We calculated the Young's modulus and volume per atom of 13 crystals that contain nitrogen with PET-OMAD-S, using UPET 0.3.1, and list them in the following table.

| crystal | structure | Young's modulus (GPa) | volume per atom (Å³) |
|---|---|---|---|
| TaNb2V2N5 | R3m | 316 | 9.73 |
| ScAl2GaN4 | R-3m | 394 | 9.29 |
| Sc4Ga3InN8 | P2/m | 303 | 10.86 |
| HfTi2NbN4 | P-6m2 | 361 | 10.10 |
| LaSc6GaN8 | C2/m | 266 | 11.89 |
| Al2GaBP2N2 | Pm | 188 | 13.21 |
| YGaN2 | P-4m2 | 84 | 14.43 |
| AlInB3N5 | Cm | 367 | 8.19 |
| TaV5CN5 | P3m1 | 383 | 8.89 |
| Hf2Ti5N7 | Immm | 372 | 9.94 |
| TaWCN | P31m | 549 | 10.52 |
| HfTaVN3 | P3m1 | 303 | 10.13 |
| Al6AsN5 | P31m | 225 | 11.97 |

The volume per atom is usually smaller where the Young's modulus is higher. The trend does not hold for TaWCN and TaNb2V2N5, among others: TaWCN has the higher Young's modulus of the two (549 GPa against 316 GPa) but a larger volume per atom (10.52 Å³ against 9.73 Å³).